Listed below are the band gap on the k-point mesh and formation energy of 7 crystals that contain molybdenum, as obtained from calculations at the PBE+U level with VASP 6.6.1. Gaps under 0.1 eV are given as zero.

```
crystal                gap on the k-point mesh (eV)  formation energy (eV/atom)
CsGdMo2O8 (Pccm)                                3.8                       -2.60
V2InMo4O17 (P-3m1)                              0.0                       -2.04
Sr4Mn3MoO12 (P4/mmm)                            0.0                       -2.59
Ba3Ni2MoO9 (P6_3/mmc)                           0.0                       -2.25
NiAgMo2O8 (C2/c)                                0.3                       -1.62
Fe2MoO6 (P4_2/mnm)                              1.8                       -1.82
MgFeMo2O8 (C2/m)                                3.0                       -2.21
```

The formation energy ranges from -2.60 eV/atom for CsGdMo2O8 to -1.62 eV/atom for NiAgMo2O8. No clear relation between formation energy and band gap on the k-point mesh is apparent in this table. A comparison of CsGdMo2O8 and Sr4Mn3MoO12 shows that a nearly equal formation energy (-2.60 eV/atom, -2.59 eV/atom) can go with a clearly different band gap on the k-point mesh (3.8 eV, 0.0 eV).